# Calculated change in volume per atom and distance to the site's neighbours of point defects in crystals that contain oxygen

I used the unnamed code with PBEsol0 to calculate the change in volume per atom and distance to the site's neighbours of 6 point defects in crystals that contain oxygen. The table collects the results.

```
crystal    crystal structure                      defect  change in volume (%)  mean distance to neighbours (Å)
BaBiO3                  C2/m                    12.5% As                  −2.6                            1.871
Ti3PbO7               P2_1/m  Ag-doped, cell of 44 atoms                  −0.7                            2.235
BaZrO3      cubic perovskite   H-doped, cell of 40 atoms                   0.2                            2.156
CaHf2PbO6               Imm2  Sr-doped, cell of 40 atoms                   0.7                            2.533
BaO                NiAs type   P-doped, cell of 48 atoms                   2.9                            2.994
CaGe2O5                 Pbam  Se-doped, cell of 32 atoms                   6.0                            2.280
```

Of the crystals listed, Se-doped CaGe2O5 has the largest change in volume per atom (6.0 %) and BaBiO3 with 12.5% As the smallest change in volume per atom (−2.6 %). In most pairs of crystals, the one with the larger change in volume per atom also has the larger distance to the site's neighbours. One deviation concerns H-doped BaZrO3 and Ag-doped Ti3PbO7: with 0.2 % against −0.7 %, H-doped BaZrO3 has the larger change in volume per atom, yet its distance to the site's neighbours, 2.156 Å, is smaller than the 2.235 Å of Ag-doped Ti3PbO7.